### Calculated band gap, effective hole mass and effective electron mass of crystals of space group P-6m2

Listed below are the band gap, effective hole mass and effective electron mass of 17 crystals of space group P-6m2, as calculated with r2SCAN+D3(BJ) in GPAW. Unlike the other columns, the mean atomic mass was not calculated but taken from the formula.

\begin{tabular}{lrrrr}
\hline
crystal & band gap (eV) & mean atomic mass (u) & hole mass (mₑ) & electron mass (mₑ) \\
\hline
InTe & 0.8 & 121.2 & 0.184 & 0.100 \\
WMoSe4 & 1.0 & 99.3 & 0.863 & 0.552 \\
AlInTe2 & 1.0 & 99.3 & 0.312 & 0.365 \\
InSe & 0.8 & 96.9 & 0.221 & 0.116 \\
In4Se3S & 0.9 & 91.0 & 0.256 & 0.133 \\
In2SeS & 1.0 & 85.2 & 0.281 & 0.151 \\
GaTlS2 & 0.7 & 84.6 & 0.353 & 0.153 \\
GaSe & 1.5 & 74.3 & 0.316 & 0.144 \\
CaPbO2 & 1.8 & 69.8 & 0.837 & 0.980 \\
GaInS2 & 1.5 & 62.2 & 0.465 & 0.196 \\
AlSe & 1.6 & 53.0 & 0.499 & 0.684 \\
BaCaO2 & 3.0 & 52.4 & 0.982 & 0.634 \\
GaS & 1.9 & 50.9 & 0.466 & 0.516 \\
SrCaO2 & 3.6 & 39.9 & 0.873 & 0.777 \\
GeSiC2 & 1.8 & 31.2 & 0.542 & 0.453 \\
Al4PN3 & 1.6 & 22.6 & 1.670 & 0.260 \\
B2PN & 0.6 & 16.7 & 0.118 & 0.123 \\
\hline
\end{tabular}

The largest effective electron mass in the table belongs to CaPbO2, at 0.980 mₑ, and the smallest to InTe, at 0.100 mₑ. Sorting by effective electron mass brings out a trend: the effective hole mass is mostly larger where the effective electron mass is larger, even if not in every case. For AlSe and Al4PN3 the tendency is reversed: effective electron mass 0.684 mₑ against 0.260 mₑ, effective hole mass 0.499 mₑ against 1.670 mₑ, so AlSe has the larger effective electron mass but the smaller effective hole mass. In the series AlSe 0.684 mₑ, GaSe 0.144 mₑ, InSe 0.116 mₑ, only one element changes, moving down its group, and the effective electron mass falls step by step. Averaged over the 3 crystals that contain calcium, the effective electron mass is 0.797 mₑ, against 0.282 mₑ for the rest.